# Fermi velocity and mean nearest-neighbour distance across crystals of two elements

Here we collect 8 crystals of two elements. For each, the Fermi velocity and mean nearest-neighbour distance were calculated with RPBE, using SIESTA.

| crystal | structure | mean Fermi velocity (×10⁵ m/s) | mean nearest-neighbour distance (Å) |
|---|---|---|---|
| TiGe | rock salt | 3.5 | 2.64 |
| VC | rock salt | 4.5 | 2.09 |
| TiC | rock salt | 5.7 | 2.18 |
| CaN2 | I4/mmm | 5.0 | 1.65 |
| WSi2 | P4/mmm | 3.6 | 2.44 |
| LiHf2 | I4/mmm | 3.8 | 3.06 |
| TiSi | rock salt | 3.4 | 2.57 |
| ZnN2 | I4/mmm | 5.0 | 1.41 |

Among these crystals, TiC has the highest Fermi velocity, at 5.7 ×10⁵ m/s, and TiSi the lowest Fermi velocity, at 3.4 ×10⁵ m/s. Crystals with a higher Fermi velocity mostly have a smaller mean nearest-neighbour distance, although this is a tendency rather than a strict rule. Not every pair follows this. Although LiHf2 has a higher Fermi velocity than TiSi (3.8 ×10⁵ m/s against 3.4 ×10⁵ m/s), its mean nearest-neighbour distance is larger (3.06 Å against 2.57 Å). Consider TiC 5.7 ×10⁵ m/s, TiSi 3.4 ×10⁵ m/s, TiGe 3.5 ×10⁵ m/s. A single element is replaced by the one below it in the same group, yet the Fermi velocity does not change in one direction throughout.